### Computed band gap and surface energy for films with (11-20) faces

The table lists 6 films with (11-20) faces. For each crystal it gives the band gap and surface energy. All values were calculated with r2SCAN in GPAW.

| crystal | crystal structure | film | band gap (eV) | surface energy (J/m²) |
|---|---|---|---|---|
| NbP(11-20) | WC type | 8.2 Å | 0.00 | 2.455 |
| MoB2(11-20) | P6/mmm | 10.6 Å | 0.00 | 2.223 |
| SrAlSi(11-20) | P-6m2 | 6.4 Å | 0.00 | 0.977 |
| AlInAs2(11-20) | P3m1 | 6.2 Å | 1.20 | 0.645 |
| SbAs(11-20) | R3m | 18.3 Å | 0.00 | 0.587 |
| Li2HCl(11-20) | R-3m | 5.0 Å | 3.96 | 0.417 |

The surface energy ranges from 0.417 J/m² to 2.455 J/m². The low end is Li2HCl(11-20). The high end is NbP(11-20). Crystals with a larger band gap mostly have a lower surface energy. This is a tendency, not a strict rule. Compare AlInAs2(11-20) with SbAs(11-20). The band gap is larger for AlInAs2(11-20), at 1.20 eV against 0.00 eV. The surface energy of AlInAs2(11-20), 0.645 J/m², is nevertheless higher than that of SbAs(11-20), 0.587 J/m².